### Table of distance to the site's neighbours and change in volume per atom for point defects in crystals that contain fluorine

For 7 point defects in crystals that contain fluorine I give here the distance to the site's neighbours and change in volume per atom. The values come from my own calculations with MACE-MPA-0, run in MACE.

```json
[
  {"crystal": "InF3", "crystal structure": "R-3c", "defect": "Pb-doped, −1.5% biaxial strain in the (0001) plane, cell of 32 atoms", "mean distance to neighbours (Å)": 2.2903, "change in volume (%)": 2.316},
  {"crystal": "MgCdF4", "crystal structure": "Cmmm", "defect": "6.25% O, +1.5% biaxial strain in the (010) plane", "mean distance to neighbours (Å)": 2.2180, "change in volume (%)": -0.639},
  {"crystal": "KMnF3", "crystal structure": "cubic perovskite", "defect": "25% Cu", "mean distance to neighbours (Å)": 2.1256, "change in volume (%)": -2.714},
  {"crystal": "ZrSeF2", "crystal structure": "P4/mmm", "defect": "Nb-doped, cell of 32 atoms", "mean distance to neighbours (Å)": 2.1027, "change in volume (%)": -1.252},
  {"crystal": "MgF2", "crystal structure": "rutile", "defect": "12.5% O", "mean distance to neighbours (Å)": 2.0761, "change in volume (%)": 2.303},
  {"crystal": "NaAuF4", "crystal structure": "I4/mcm", "defect": "Sn-doped, cell of 24 atoms", "mean distance to neighbours (Å)": 1.9921, "change in volume (%)": -1.210},
  {"crystal": "Cu2NF", "crystal structure": "P-4m2", "defect": "12.5% C", "mean distance to neighbours (Å)": 1.8982, "change in volume (%)": -0.498}
]
```

In this table the change in volume per atom and the distance to the site's neighbours show no clear relation. I find the largest distance to the site's neighbours for Pb-doped InF3 and the smallest for Cu2NF with 12.5% C, at 2.2903 Å and 1.8982 Å respectively.